Let me start with what is in the table: 8 point defects in crystals that contain carbon and their change in volume per atom, distance to the site's neighbours and density of states near the Fermi level, each value from an unnamed-code calculation with HSEsol.

```json
[
  {"crystal": "Ti2AlC", "crystal structure": "P6_3/mmc", "defect": "25% Sn", "change in volume (%)": 1.67, "mean distance to neighbours (Å)": 2.9833, "DOS within 0.4 eV of the Fermi level (states/eV per atom)": 0.27},
  {"crystal": "ZrHf2C2", "crystal structure": "R-3m", "defect": "B-doped, cell of 35 atoms", "change in volume (%)": 0.75, "mean distance to neighbours (Å)": 2.3409, "DOS within 0.4 eV of the Fermi level (states/eV per atom)": 0.37},
  {"crystal": "Zr5C3N2", "crystal structure": "R-3m", "defect": "Nb-doped, cell of 30 atoms", "change in volume (%)": -0.97, "mean distance to neighbours (Å)": 2.2559, "DOS within 0.4 eV of the Fermi level (states/eV per atom)": 0.21},
  {"crystal": "TiC", "crystal structure": "rock salt", "defect": "Nb-doped, cell of 54 atoms", "change in volume (%)": 0.46, "mean distance to neighbours (Å)": 2.1643, "DOS within 0.4 eV of the Fermi level (states/eV per atom)": 0.11},
  {"crystal": "NbWSi2C4", "crystal structure": "P3m1", "defect": "B-doped, cell of 32 atoms", "change in volume (%)": 0.88, "mean distance to neighbours (Å)": 2.0851, "DOS within 0.4 eV of the Fermi level (states/eV per atom)": 0.24},
  {"crystal": "Nb2AlMo2C3", "crystal structure": "P6_3/mmc", "defect": "25% W", "change in volume (%)": 0.07, "mean distance to neighbours (Å)": 2.0669, "DOS within 0.4 eV of the Fermi level (states/eV per atom)": 0.35},
  {"crystal": "Ta2GaC", "crystal structure": "P6_3/mmc", "defect": "V-doped, cell of 32 atoms", "change in volume (%)": -0.99, "mean distance to neighbours (Å)": 2.0494, "DOS within 0.4 eV of the Fermi level (states/eV per atom)": 0.29},
  {"crystal": "Ga2Mo2C", "crystal structure": "P6_3/mmc", "defect": "25% V", "change in volume (%)": -2.92, "mean distance to neighbours (Å)": 1.9961, "DOS within 0.4 eV of the Fermi level (states/eV per atom)": 0.35}
]
```

Nothing in the table has a change in volume per atom above that of Ti2AlC with 25% Sn, 1.67 %, or below that of Ga2Mo2C with 25% V, −2.92 %. As a rough rule in this table, a larger distance to the site's neighbours goes along with a larger change in volume per atom, with some exceptions.

Take Nb-doped Zr5C3N2 and B-doped NbWSi2C4, though. The distance to the site's neighbours of Nb-doped Zr5C3N2 is larger, 2.2559 Å to 2.0851 Å, but its change in volume per atom, at −0.97 %, is smaller than the 0.88 % of B-doped NbWSi2C4. Now B-doped NbWSi2C4 and V-doped Ta2GaC are almost equal in distance to the site's neighbours, 2.0851 Å and 2.0494 Å, yet their change in volume per atom differs clearly, 0.88 % against −0.99 %.